This table gives 11 films with (010) faces with their electron affinity, minimum direct gap and ionisation energy, calculated in VASP 6.6.1 with SCAN. Structures were relaxed beforehand with r2SCAN.

```
crystal          crystal structure    film  electron affinity (eV)  minimum direct gap (eV)  ionisation energy (eV)
In3SbAsP(010)                   Cm   4.4 Å                    3.59                     1.76                    5.23
Cd3SeS2(010)                  Imm2  12.6 Å                    4.44                     1.61                    6.05
Sr3As4(010)                   Fdd2   8.9 Å                    2.52                     0.97                    3.40
CaCd2C3N6(010)                C2/m   5.3 Å                    2.73                     2.81                    5.39
B3SbAs2(010)                  Imm2  10.5 Å                    4.67                     1.46                    4.89
Ga2InAs3(010)                 Imm2   6.2 Å                    4.86                     1.13                    5.17
MgZnO2(010)                 Pmc2_1  16.8 Å                    3.15                     2.07                    5.22
Al6SbAs3P2(010)                 Cm   6.1 Å                    4.40                     1.42                    5.52
TiO2(010)                     Pbcn  11.2 Å                    4.51                     2.94                    7.45
InAgS2(010)                 Pna2_1   4.1 Å                    3.88                     2.53                    6.19
V2CdO6(010)                   C2/m   7.2 Å                    4.71                     3.11                    7.78
```

V2CdO6(010) has the largest minimum direct gap at 3.11 eV. Sr3As4(010) has the smallest minimum direct gap at 0.97 eV. Ionisation energy tends to be higher where minimum direct gap is larger. One exception: the minimum direct gap of MgZnO2(010) is larger than that of Al6SbAs3P2(010), 2.07 eV against 1.42 eV, yet its ionisation energy, 5.22 eV, is lower than 5.52 eV. Minimum direct gap averages 1.35 eV over the 5 crystals that contain arsenic and 2.51 eV over the remaining ones.